Maximum atomic spin moment and substitution energy for vanadium-doped crystals

For 13 vanadium-doped crystals, Quantum ESPRESSO calculations at the PBEsol level give the maximum atomic spin moment and substitution energy shown below.

| crystal | crystal structure | defect | max. spin moment of an atom (μB) | substitution energy (eV) |
|---|---|---|---|---|
| TiMnO3 | R-3 | V-doped, cell of 40 atoms | 3.812 | 2.33 |
| Ca2SnO4 | Pbam | V-doped, cell of 28 atoms | 0.737 | -1.63 |
| ZrTiTaN3 | P3m1 | V-doped, cell of 24 atoms | 0.447 | -0.02 |
| Ni | fcc | V-doped, cell of 27 atoms | 0.647 | -0.92 |
| HfZn2GeO6 | R3 | V-doped, cell of 40 atoms | 0.772 | -1.48 |
| BaSrCr2O6 | Fm-3m | V-doped, cell of 40 atoms | 1.502 | -2.30 |
| NaLiCrO4 | Cmcm | V-doped, cell of 28 atoms | 0.197 | 0.38 |
| ScTaN2 | P6_3/mmc | V-doped, cell of 32 atoms | 1.457 | 2.92 |
| TaSi3C4 | P3m1 | V-doped, cell of 32 atoms | 0.440 | 1.27 |
| Li2ZrWO6 | R3 | V-doped, cell of 40 atoms | 0.188 | 2.30 |
| Ti2MnNiO6 | R3 | V-doped, cell of 40 atoms | 3.808 | 1.93 |
| BaSrZrTiO6 | P4_2/m | V-doped, cell of 40 atoms | 0.657 | 3.14 |
| Si3Ge3N8 | Cc | V-doped, cell of 28 atoms | 0.707 | -0.56 |

Here substitution energy says little about maximum atomic spin moment. The energies given are for neutral defects and for atoms exchanged with the pure elements.